Computed substitution energy and distance to the site's neighbours of point defects in crystals that contain niobium

This table lists substitution energy and distance to the site's neighbours for 19 point defects in crystals that contain niobium. All values were calculated with PBEsol in Quantum ESPRESSO 7.5.

| crystal | crystal structure | defect | substitution energy (eV) | mean distance to neighbours (Å) |
|---|---|---|---|---|
| TaNbC2 | P4/mmm | Hf-doped, cell of 32 atoms | -0.9 | 2.2400 |
| NbSiC2 | P3m1 | Zr-doped, cell of 36 atoms | -0.5 | 2.1617 |
| TaNbN | P31m | O-doped, cell of 27 atoms | -0.3 | 2.1810 |
| LiNbO3 | R-3 | Mg-doped, cell of 40 atoms | 0.1 | 2.1166 |
| Nb3Al | Pm-3n | Ta-doped, cell of 32 atoms | 0.1 | 2.9780 |
| Nb3CN2 | P-6m2 | P-doped, cell of 24 atoms | 0.4 | 2.3499 |
| TaNbCN | P3m1 | B-doped, cell of 36 atoms | 0.7 | 2.2502 |
| TaNbP2 | Imm2 | W-doped, cell of 36 atoms | 0.9 | 2.4900 |
| NbCo2 | cubic Laves | Au-doped, cell of 24 atoms | 1.0 | 2.4672 |
| HfNbN2 | P-6m2 | C-doped, cell of 36 atoms | 1.6 | 2.2152 |
| Ta2NbC3 | I4/mmm | P-doped, cell of 30 atoms | 1.6 | 2.4070 |
| ZrNbO4 | P-4m2 | Ta-doped, cell of 24 atoms | 3.0 | 1.9297 |
| Nb4CN2 | I-4m2 | P-doped, cell of 35 atoms | 3.1 | 2.3635 |
| K2TaNbO6 | P4/mmm | Mo-doped, cell of 40 atoms | 3.4 | 1.9470 |
| Hf3NbN4 | Pm-3m | S-doped, cell of 32 atoms | 3.4 | 2.3935 |
| Li2TaNbO6 | R3 | Pb-doped, cell of 40 atoms | 4.3 | 2.5014 |
| LiNbO2 | P6_3/mmc | Cl-doped, cell of 32 atoms | 5.4 | 2.3350 |
| TaNbN2 | P-6m2 | Bi-doped, cell of 48 atoms | 7.0 | 2.4099 |
| MgNb2O6 | P-42_1m | Ir-doped, cell of 36 atoms | 7.7 | 1.9648 |

The substitution energies and the distances to the site's neighbours in this table are not clearly related. The mean substitution energy is 4.0 eV for the 6 crystals that contain oxygen. For the remaining crystals it is 1.4 eV. The substitution energy ranges from -0.9 eV for Hf-doped TaNbC2 to 7.7 eV for Ir-doped MgNb2O6.

The defects carry no charge. Atoms added or removed are taken from or given to the pure elements.